The values in this table come from PBEsol calculations in Quantum ESPRESSO and cover the work function and density of states near the Fermi level of 12 films that contain arsenic.

| crystal | crystal structure | film | work function (eV) | DOS within 0.2 eV of the Fermi level (states/eV per atom) |
|---|---|---|---|---|
| LiSn2As2(11-20) | R-3m | 8.0 Å | 4.1 | 0.31 |
| NiAs2(001) | – | 9 Å, Ni at the surface | 4.9 | 0.48 |
| LaNi2As2(100) | P4/nmm | 6.3 Å | 3.9 | 0.63 |
| SrNi2GeAs(101) | – | 8 Å, Ge at the surface | 4.4 | 0.44 |
| AlIn2As3(001) | – | 8 Å, In at the surface | 4.4 | 0.41 |
| Co2Ni3As10(001) | – | 9 Å, Co at the surface | 4.8 | 0.56 |
| BaNi2As2(001) | C2/m | 11.7 Å | 4.2 | 0.69 |
| Ni2AsP(11-20) | P-6m2 | 3.5 Å | 4.8 | 0.51 |
| Fe2Ni3As10(001) | – | 9 Å, Fe at the surface | 4.7 | 0.56 |
| Mo3AsC2(10-10) | – | 8 Å, As at the surface | 5.0 | 0.72 |
| PdAs2(001) | Pa-3 | 9.0 Å | 4.9 | 0.46 |
| In2AsP(11-20) | – | 10 Å, In at the surface | 4.6 | 0.55 |

The work function does not follow the density of states near the Fermi level in any clear way here.